### The band gap and ionisation energy of sheets that contain aluminium

The 9 sheets that contain aluminium in the table below are compared by their band gap and ionisation energy, which were computed with Quantum ESPRESSO 7.5 at the PBEsol level.

| crystal | band gap (eV) | ionisation energy (eV) |
|---|---|---|
| MgAl2H8 | 4.472 | 7.74 |
| AlIn2Se3 | 1.927 | 5.96 |
| NaAlI4 | 1.755 | 5.88 |
| AlHO2 | 4.297 | 5.73 |
| Al4Te2SeS | 1.683 | 5.61 |
| Al2BN3 | 3.308 | 5.41 |
| AlGaPBr | 0.435 | 5.38 |
| MgAl2Se4 | 1.259 | 4.93 |
| Al2PBr | 0.454 | 4.82 |

At 4.472 eV, the band gap of MgAl2H8 is the largest in the table, whereas AlGaPBr has the smallest band gap, with 0.435 eV. There is a tendency in the table for a higher ionisation energy to go together with a larger band gap, even if not every crystal fits it. An example that breaks the trend is AlIn2Se3, whose ionisation energy of 5.96 eV is higher than the 5.73 eV of AlHO2, but whose band gap of 1.927 eV is smaller than the 4.297 eV of AlHO2. Another case that goes against the trend involves NaAlI4 and Al2BN3, where the ionisation energy of NaAlI4 (5.88 eV) is higher than that of Al2BN3 (5.41 eV), while the band gap of NaAlI4, at 1.755 eV, is smaller than that of Al2BN3, at 3.308 eV. In terms of ionisation energy, Al2BN3 and AlGaPBr are almost the same (5.41 eV against 5.38 eV), whereas their band gap is clearly different (3.308 eV against 0.435 eV).